Calculated maximum atomic spin moments of crystals of space group Fm-3m

Using Quantum ESPRESSO 7.5 at the WC level, we obtain the maximum atomic spin moments of 8 crystals of space group Fm-3m, listed in the table. We take the crystal structures as relaxed with PBE and do not relax them again. The formula fixes the mean atomic mass, so this column is not a calculated result.

| crystal | mean atomic mass (u) | max. spin moment of an atom (μB) |
|---|---|---|
| Rb2CrHgF6 | 53.8 | 1.79 |
| Ba2CoMoO6 | 52.6 | 2.58 |
| Ba2NiMoO6 | 52.5 | 1.58 |
| Ba2FeMoO6 | 52.2 | 3.57 |
| Sr2MgReO6 | 48.2 | 0.39 |
| La2AlFeO6 | 45.7 | 2.72 |
| Rb2CrAgF6 | 44.5 | 2.39 |
| K2NaMoF6 | 31.1 | 1.66 |

The maximum atomic spin moment does not follow the mean atomic mass in any clear way across these crystals. The maximum atomic spin moment is largest for Ba2FeMoO6, at 3.57 μB, and smallest for Sr2MgReO6, at 0.39 μB. The mean atomic mass barely separates Ba2NiMoO6 (52.5 u) from Ba2FeMoO6 (52.2 u), while the maximum atomic spin moment does: 1.58 μB against 3.57 μB.